The table lists the change in volume per atom, maximum gap near the Fermi level and distance to the site's neighbours of 9 point defects in crystals that contain gallium, calculated with r2SCAN in VASP.

| crystal | crystal structure | defect | change in volume (%) | max. gap near the Fermi level (eV) | mean distance to neighbours (Å) |
|---|---|---|---|---|---|
| GaAgSe2 | I-42d | 25% Pb | 5.998 | 0.36 | 2.80 |
| AlGaIn2Sb4 | Amm2 | Mg-doped, cell of 32 atoms | −0.334 | 0.29 | 2.77 |
| AlGa4As5 | I-4 | Sn-doped, cell of 40 atoms | 2.279 | 0.96 | 2.62 |
| Al7GaAs8 | P-4m2 | Mg-doped, cell of 32 atoms | 0.940 | 1.77 | 2.56 |
| GaAs | zinc blende | 3.7% Ge | 0.796 | 0.58 | 2.49 |
| AlGa2P3 | Imm2 | 6.67% S | −0.211 | 1.90 | 2.45 |
| GaAlAs2 | Cm | 12.5% Si | −0.071 | 0.93 | 2.41 |
| Al5GaN6 | P31m | 5.56% O | 1.202 | 4.11 | 1.96 |
| Al2GaInN4 | P-42m | Si-doped, cell of 32 atoms | 0.197 | 2.25 | 1.79 |

In general, where the distance to the site's neighbours is larger, the maximum gap near the Fermi level is smaller. One exception is Sn-doped AlGa4As5 compared with GaAs with 3.7% Ge. Its distance to the site's neighbours is larger (2.62 Å against 2.49 Å), while its maximum gap near the Fermi level is larger (0.96 eV against 0.58 eV). We see a further exception in Mg-doped Al7GaAs8 versus GaAlAs2 with 12.5% Si. The distance to the site's neighbours of Mg-doped Al7GaAs8 is larger (2.56 Å against 2.41 Å for GaAlAs2 with 12.5% Si), and still the maximum gap near the Fermi level of Mg-doped Al7GaAs8 is larger, at 1.77 eV against 0.93 eV.